### Results for crystals that contain carbon: minimum direct gaps

For 10 crystals that contain carbon, the minimum direct gaps were calculated in VASP 6.6.1 at the DD-r2SCANH level and are listed in the table. Structures come from an earlier relaxation with r2SCAN+D3(BJ). The column for mean atomic mass is taken from the formula of each crystal rather than calculated.

```
crystal  structure  mean atomic mass (u)  minimum direct gap (eV)
C5Br4       P2_1/c                  42.2                     3.71
AgC2N3        Cmcm                  29.0                     5.51
C5Cl4       P2_1/c                  22.4                     4.18
CuC2N3        Cmcm                  21.6                     4.40
H2C7S6         P-1                  18.6                     2.72
FeC5O5        C2/c                  17.8                     6.87
C5F4        P2_1/c                  15.1                     5.89
H2C3S2      P2_1/c                  14.6                     3.10
LiC2N3        Cmcm                  12.2                     7.26
H4C8N          P-1                   8.8                     3.09
```

The minimum direct gap is largest for LiC2N3 and smallest for H2C7S6, with values of 7.26 eV and 2.72 eV. The minimum direct gap varies without a clear pattern when the crystals are ordered by mean atomic mass.

The 3 crystals that contain hydrogen have a mean minimum direct gap of 2.97 eV, the others one of 5.40 eV. The series C5F4 5.89 eV, C5Cl4 4.18 eV, C5Br4 3.71 eV shows the minimum direct gap decreasing with each heavier element of the group.